r2SCAN+rVV10 calculations performed in VASP provide the electron affinity, ionisation energy and net spin moment per atom of the 7 single layers collected here.

\begin{tabular}{lrrr}
\hline
crystal & electron affinity (eV) & ionisation energy (eV) & net moment per atom (μB) \\
\hline
CoCl2 & 5.389 & 6.90 & 1.0 \\
CrSBr & 5.531 & 6.57 & 1.0 \\
CrCl3 & 4.893 & 7.42 & 0.8 \\
CrBr3 & 4.806 & 6.97 & 0.8 \\
CrCoS2Br2 & 5.684 & 6.39 & 0.5 \\
VCrP2Se8 & 5.132 & 5.40 & 0.4 \\
CoC2S2N2 & 4.935 & 5.15 & 0.1 \\
\hline
\end{tabular}

A larger net spin moment per atom is, for most entries, accompanied by a higher ionisation energy. The trend does not hold for CoCl2 and CrCl3. Although the net spin moment per atom of CoCl2, 1.0 μB, is larger than that of CrCl3, 0.8 μB, the ionisation energy of CoCl2 (6.90 eV) is lower than that of CrCl3 (7.42 eV).